### Results for crystals of space group P2_1/m: densities of states near the Fermi level

With r2SCAN in VASP 6.6.1, the densities of states near the Fermi level were calculated for 13 crystals of space group P2_1/m, and the table collects the results. Before these calculations, the structures were relaxed with PBEsol. The column of mean atomic mass is derived from the formula rather than calculated.

```
crystal,mean atomic mass (u),DOS within 0.2 eV of the Fermi level (states/eV per atom)
Pt2SiGe,122.72,0.23
PdPtSiGe,100.55,0.24
PdPtSi2,89.42,0.23
Ge3Sn,84.15,0.09
ZrHfSi2,81.47,0.22
NiPdGe2,77.59,0.31
NiRuGe2,76.26,0.38
NiCu2Sn,76.12,0.40
Ru2SiGe,75.71,0.65
NiPdSi2,55.32,0.29
MnRuP2,54.49,0.45
ZrTiSi2,48.82,0.26
CoNiB2,34.81,0.43
```

Crystals with a higher mean atomic mass tend to have a lower density of states near the Fermi level. The tendency does not hold for NiCu2Sn and ZrTiSi2: the mean atomic mass of NiCu2Sn is higher (76.12 u against 48.82 u), but its density of states near the Fermi level, 0.40 states/eV per atom, is higher than that of ZrTiSi2, 0.26 states/eV per atom. Nearly equal in mean atomic mass (76.26 u and 75.71 u), NiRuGe2 and Ru2SiGe differ clearly in density of states near the Fermi level (0.38 states/eV per atom and 0.65 states/eV per atom).